The table below lists the mean nearest-neighbour distance, lattice parameter c and minimum optical phonon frequency of 6 crystals of space group R3m that contain iodine, all calculated with PBE+D3(BJ) in the unnamed code.

| crystal | mean nearest-neighbour distance (Å) | c (Å) | min. optical phonon at Γ (cm⁻¹) |
|---|---|---|---|
| Hg2AsI | 2.6923 | 22.8909 | 17.13 |
| Cd2AsI | 2.6767 | 22.5262 | 28.52 |
| KYI2F2 | 2.6363 | 32.0907 | 31.49 |
| AgBiSbI | 2.9740 | 22.7943 | 49.75 |
| AgBiAsI | 2.8792 | 22.0841 | 52.75 |
| AgBiPI | 2.8145 | 21.6615 | 57.25 |

The lattice parameter c is largest for KYI2F2 (32.0907 Å) and smallest for AgBiPI (21.6615 Å). On the whole, the minimum optical phonon frequency is lower in crystals whose lattice parameter c is larger, although not in every case.

A counterexample is provided by KYI2F2 and Hg2AsI. With a lattice parameter c of 32.0907 Å, KYI2F2 lies above Hg2AsI at 22.8909 Å, but its minimum optical phonon frequency, at 31.49 cm⁻¹, is higher than the 17.13 cm⁻¹ found for Hg2AsI. A clear group trend appears in AgBiPI 21.6615 Å, AgBiAsI 22.0841 Å, AgBiSbI 22.7943 Å, where the lattice parameter c increases step by step as one element moves down its group. Although Cd2AsI and AgBiSbI share nearly the same lattice parameter c (22.5262 Å versus 22.7943 Å), they differ clearly in minimum optical phonon frequency, at 28.52 cm⁻¹ and 49.75 cm⁻¹.